Calculations with r2SCAN, carried out in VASP, give the median optical transition energy and effective electron mass of the 8 crystals that contain silicon listed below.

| crystal | structure | median optical transition energy (eV) | electron mass (mₑ) |
|---|---|---|---|
| CdSiAs2 | I-42d | 3.80 | 0.077 |
| Cu2SiSe3 | Cc | 3.87 | 0.122 |
| MgSiAs2 | I-42d | 4.54 | 0.345 |
| Ca2AgAu3Si2S8 | P2 | 6.03 | 0.314 |
| SiGe6O8 | F-43m | 6.72 | 0.570 |
| Si5SnN8 | Pm | 9.91 | 0.527 |
| SrSiO3 | cubic perovskite | 12.63 | 0.333 |
| SiO2 | P3_221 | 14.30 | 0.497 |

At one end of the range lies SiGe6O8, with an effective electron mass of 0.570 mₑ. At the other lies CdSiAs2, with 0.077 mₑ. In most cases, a crystal with a larger effective electron mass also has a higher median optical transition energy. An exception to the tendency is found in SiGe6O8 and SrSiO3, where the effective electron mass is larger for SiGe6O8 (0.570 mₑ versus 0.333 mₑ) while the median optical transition energy of SiGe6O8 is lower (6.72 eV versus 12.63 eV). A mean effective electron mass of 0.467 mₑ is found for the 3 crystals that contain oxygen, compared with 0.277 mₑ for the others.